# Table of volume per atom, Fermi velocity and bulk modulus: crystals of the Cu3Au type

For 17 crystals of the Cu3Au type, the volume per atom, Fermi velocity and bulk modulus were calculated with PBEsol using VASP, and the table gives the results.

```
crystal  volume per atom (Å³)  mean Fermi velocity (×10⁵ m/s)  bulk modulus (GPa)
TmMg3                  25.337                           1.497               34.49
LuMg3                  23.898                           5.299               43.41
La3Al                  29.202                           3.359               43.73
MgCd3                  20.571                          12.432               57.23
Mg3Ni                  17.250                           7.444               61.13
YAu3                   19.535                           6.977              118.82
MgAu3                  16.911                          10.324              135.07
Al3Pt                  14.844                           6.773              135.65
Be3Ni                   8.327                           8.307              158.97
ScNi3                  12.193                           2.159              165.06
NbCu3                  13.413                           2.037              165.70
Fe3Sn                  13.100                           2.440              171.97
NbFe3                  11.886                           3.472              233.86
Mn3Si                  11.076                           1.993              234.83
AgRu3                  14.105                           3.450              264.59
VMn3                   11.007                           3.608              273.89
VIr3                   13.678                           4.672              357.00
```

Of all entries, La3Al reaches the largest volume per atom (29.202 Å³) and Be3Ni the smallest (8.327 Å³). As the volume per atom increases, the bulk modulus mostly decreases. VIr3 and Be3Ni run against this tendency: VIr3 has the larger volume per atom (13.678 Å³ against 8.327 Å³), yet its bulk modulus is higher, 357.00 GPa against 158.97 GPa. Split by whether they contain magnesium, the crystals differ in mean volume per atom: 20.793 Å³ for those 5, 14.364 Å³ for the others. NbCu3 and VIr3 match closely in volume per atom (13.413 Å³, 13.678 Å³) yet not in bulk modulus (165.70 GPa, 357.00 GPa).